Density, basal-plane Drude plasma energy, density of states near the Fermi level and product of resistivity and mean free path in crystals that contain platinum

Listed are 9 crystals that contain platinum with their density, basal-plane Drude plasma energy, density of states near the Fermi level and product of resistivity and mean free path, as calculated with PBEsol in the unnamed code.

| crystal | structure | density (g/cm³) | basal-plane Drude plasma energy (eV) | DOS within 0.2 eV of the Fermi level (states/eV per atom) | resistivity × mean free path (×10⁻¹⁶ Ω m²) |
|---|---|---|---|---|---|
| CuPt4Ir | I422 | 19.13 | 2.8 | 1.172 | 12.360 |
| Ga3Pt2 | P-3m1 | 12.23 | 5.7 | 0.228 | 16.772 |
| In3Pt2 | P-3m1 | 12.31 | 5.7 | 0.225 | 18.368 |
| Al3AgPtRh | P4mm | 9.33 | 5.8 | 0.357 | 12.587 |
| CuPtIrRu | P4mm | 16.97 | 6.3 | 0.699 | 7.823 |
| AlPt | I4_1/amd | 12.83 | 6.6 | 0.194 | 14.206 |
| AuPt2 | I4/mmm | 20.75 | 6.6 | 1.270 | 6.216 |
| AgPt2 | I4/mmm | 17.79 | 6.6 | 1.200 | 6.434 |
| Pt3Si2 | P-3m1 | 13.53 | 7.7 | 0.378 | 8.920 |

The density of states near the Fermi level broadly follows the density: crystals whose density is higher mostly have a higher density of states near the Fermi level. AlPt departs from this: its density is higher than that of Al3AgPtRh (12.83 g/cm³ against 9.33 g/cm³), yet its density of states near the Fermi level is lower (0.194 states/eV per atom against 0.357 states/eV per atom). The density ranges from 9.33 g/cm³ for Al3AgPtRh to 20.75 g/cm³ for AuPt2.